Ran 17 crystals that contain yttrium in UPET 0.3.1 with PET-OMat-S. The table lists the resulting formation energy and mean nearest-neighbour distance. Not computed: mean atomic mass. It is fixed by the formula.

```
crystal,mean atomic mass (u),formation energy (eV/atom),mean nearest-neighbour distance (Å)
Y3ScCu4 (Im-3m),70.7,-0.24,2.9607
YPb3 (Cu3Au type),177.6,-0.30,3.4641
YReSi (P4/nmm),101.1,-0.50,2.6793
Y2AlNi2 (Immm),64.4,-0.56,2.6661
Y2Fe3Ru3Si4 (P2/m),63.4,-0.61,2.4851
YAlGa2N4 (C2/m),38.9,-0.68,2.0826
YGaN2 (P-3m1),46.7,-0.79,2.2927
Y2ZnPt (P4/mmm),109.6,-0.82,3.0462
YNiSb (half-Heusler),89.8,-0.90,2.7516
YAlB2N4 (Pm),24.2,-0.96,1.6259
YNi2P2 (I4/mmm),53.6,-1.03,2.4125
Y2HgP2Br2 (R3m),85.7,-1.13,2.7178
YScGaN3 (Cm),40.9,-1.18,2.1537
YSc3AlInN6 (Pmm2),37.5,-1.31,2.2397
Y3Sc2GaN6 (P2/m),42.5,-1.44,2.2563
Y3Sc4AlN8 (Pmmm),36.6,-1.69,2.2490
NaY2ScS4 (C2/m),46.7,-1.89,2.6974
```

Trend: larger mean nearest-neighbour distance, higher mean atomic mass. It holds for most rows, not all. One case that does not fit: Y3ScCu4 against YReSi. The mean nearest-neighbour distance of Y3ScCu4 is larger (2.9607 Å against 2.6793 Å). Its mean atomic mass is lower (70.7 u against 101.1 u). YPb3 has the largest mean nearest-neighbour distance in the table, 3.4641 Å. YAlB2N4 has the smallest, 1.6259 Å.